# Calculated mean nearest-neighbour distance and surface energy of films that contain indium

This table collects calculated mean nearest-neighbour distance and surface energy for 8 films that contain indium, obtained with PBE as implemented in the unnamed code.

| crystal | crystal structure | film | mean nearest-neighbour distance (Å) | surface energy (J/m²) |
|---|---|---|---|---|
| InBi(11-20) | NiAs type | 6.5 Å | 3.001 | 0.31 |
| Ga4InSb5(11-20) | R3m | 4.5 Å | 2.665 | 0.32 |
| GaInSbAs(11-20) | R3m | 6.6 Å | 2.609 | 0.35 |
| GaInAs2(11-20) | P3m1 | 6.3 Å | 2.522 | 0.43 |
| Y2ScInN4(100) | I4/mmm | 9.5 Å | 2.272 | 0.85 |
| Y3In2N5(11-20) | R-3m | 5.2 Å | 2.194 | 2.00 |
| In2MoO6(001) | P4_2/mnm | 19.3 Å | 1.978 | 1.07 |
| Al5InN6(10-10) | P31m | 9.6 Å | 1.875 | 2.07 |

In general, a larger mean nearest-neighbour distance goes with a lower surface energy in this table, though not in every case. Compared with In2MoO6(001), Y3In2N5(11-20) has the larger mean nearest-neighbour distance (2.194 Å against 1.978 Å), but its surface energy, 2.00 J/m², is higher than the 1.07 J/m² of In2MoO6(001). The surface energy ranges from 0.31 J/m² for InBi(11-20) to 2.07 J/m² for Al5InN6(10-10). Split by whether they contain nitrogen, the crystals give mean values of surface energy of 1.64 J/m² for the 3 that do and 0.50 J/m² for those that do not.